### The lattice parameter a, Fermi velocity and density of states near the Fermi level of crystals of the CsCl type

Calculations with PW91 in VASP provided the lattice parameter a, Fermi velocity and density of states near the Fermi level of 18 crystals of the CsCl type, which are listed in the table below. The mean atomic mass in the table is not a calculated result but follows directly from the chemical formula.

| crystal | a (Å) | mean Fermi velocity (×10⁵ m/s) | DOS within 0.2 eV of the Fermi level (states/eV per atom) | mean atomic mass (u) |
|---|---|---|---|---|
| TiPt | 3.1823 | 3.868 | 1.437 | 121.47 |
| AlNi | 2.8918 | 7.022 | 0.419 | 42.84 |
| TiNi | 3.0085 | 3.283 | 1.451 | 53.28 |
| FePd | 3.0488 | 2.702 | 1.529 | 81.13 |
| AlFe | 2.8732 | 3.096 | 1.116 | 41.41 |
| MnAu | 3.2127 | 5.629 | 0.659 | 125.95 |
| AlRu | 3.0065 | 5.437 | 0.815 | 64.03 |
| HfCo | 3.1540 | 3.519 | 1.021 | 118.71 |
| HfRu | 3.2455 | 6.851 | 0.224 | 139.78 |
| FeRu | 2.9539 | 3.781 | 1.393 | 78.46 |
| TaNb | 3.3230 | 5.204 | 1.521 | 136.93 |
| TaRu | 3.1773 | 3.333 | 1.566 | 141.01 |
| ZrPt | 3.3589 | 5.492 | 1.026 | 143.15 |
| NbMo | 3.2379 | 8.386 | 0.587 | 94.43 |
| GaNi | 2.9197 | 6.847 | 0.447 | 64.21 |
| ScPt | 3.3051 | 6.808 | 0.634 | 120.02 |
| TaV | 3.1711 | 4.122 | 1.773 | 115.95 |
| TaMo | 3.2338 | 7.652 | 0.624 | 138.45 |

A crystal with a larger lattice parameter a usually also has a higher mean atomic mass, with some exceptions. One counterexample is ScPt, whose lattice parameter a of 3.3051 Å is larger than that of TaRu (3.1773 Å). Its mean atomic mass of 120.02 u is nevertheless lower than the 141.01 u found for TaRu. The lattice parameter a ranges from 2.8732 Å for AlFe to 3.3589 Å for ZrPt.